Listed below are the density of states near the Fermi level and lattice parameter a of 8 crystals of space group P3m1 that contain carbon, as calculated using PBE and the VASP code.

<table>
<tr><th>crystal</th><th>DOS within 0.2 eV of the Fermi level (states/eV per atom)</th><th>a (Å)</th></tr>
<tr><td>Tl2CO</td><td>0.2</td><td>3.834</td></tr>
<tr><td>HfCrCN</td><td>0.4</td><td>2.924</td></tr>
<tr><td>HfTi2CN2</td><td>0.4</td><td>3.112</td></tr>
<tr><td>HfWCN</td><td>0.4</td><td>2.999</td></tr>
<tr><td>HfMoCN</td><td>0.4</td><td>3.025</td></tr>
<tr><td>PtSiSnC</td><td>0.4</td><td>3.315</td></tr>
<tr><td>HfSi2C3</td><td>0.3</td><td>3.216</td></tr>
<tr><td>SiSn2C</td><td>0.2</td><td>3.918</td></tr>
</table>

The lattice parameter a tends to be smaller where the density of states near the Fermi level is higher, although the trend is not strict. An exception is PtSiSnC: its density of states near the Fermi level (0.4 states/eV per atom) is higher than that of HfSi2C3 (0.3 states/eV per atom), yet its lattice parameter a (3.315 Å) is larger than that of HfSi2C3 (3.216 Å). Among the crystals considered, SiSn2C has the largest lattice parameter a (3.918 Å) and HfCrCN the smallest (2.924 Å).